### Density, volume per atom and formation energy for a set of crystals of space group Cm

For 9 crystals of space group Cm, the density, volume per atom and formation energy were calculated with VASP at the rev-vdW-DF2 level and are given in the table.

```
crystal	density (g/cm³)	volume per atom (Å³)	formation energy (eV/atom)
TiWS4	5.5	18.2	-1.090
MoTeN3F3	3.0	22.1	-0.835
Nb4Te7Se	7.1	26.3	-0.485
VMo3Te4Se4	7.1	22.7	-0.457
NbMo3Te6Se2	7.4	24.5	-0.387
In2TeSe	5.5	33.1	-0.377
Ti2W2Te7S	7.6	25.3	-0.364
GeSnSe2	5.7	25.4	-0.358
GaB4As2N3	3.8	13.5	-0.202
```

A clear trend of the formation energy with the volume per atom is not found for these crystals. The formation energy ranges from -1.090 eV/atom for TiWS4 to -0.202 eV/atom for GaB4As2N3.